Computed electron affinity and band gap for films that contain tellurium

Collected here are the electron affinity and band gap of 7 films that contain tellurium. None of the values is taken from experiment, since each was obtained in a revPBE calculation with GPAW 26.7.0. The structures used here were not relaxed in the present calculations but had previously been relaxed with PBE.

| crystal | crystal structure | film | electron affinity (eV) | band gap (eV) |
|---|---|---|---|---|
| Pb5Te2Se3(100) | C2/m | 19.4 Å | 3.7 | 0.62 |
| Ge2TeS(010) | Cm | 6.1 Å | 3.9 | 0.96 |
| AlCuTe2(110) | I-42d | 6.5 Å | 4.5 | 0.40 |
| SnPb4Te4Se(100) | Imm2 | 9.1 Å | 3.5 | 0.78 |
| PbTe(110) | rock salt | 11.6 Å | 4.1 | 0.39 |
| CdTe(110) | zinc blende | 4.7 Å | 3.0 | 2.23 |
| Hg5Te3Se2(100) | C2 | 15.4 Å | 4.7 | 0.50 |

At the upper end of the electron affinity values stands Hg5Te3Se2(100) with 4.7 eV, and at the lower end stands CdTe(110) with 3.0 eV. As a rule, though not without exceptions, the crystals with a larger electron affinity are those with a smaller band gap. Not all crystals follow the trend, as Hg5Te3Se2(100) and PbTe(110) show. The electron affinity is larger for Hg5Te3Se2(100) (4.7 eV versus 4.1 eV), but the band gap of Hg5Te3Se2(100), 0.50 eV, is larger than that of PbTe(110), 0.39 eV.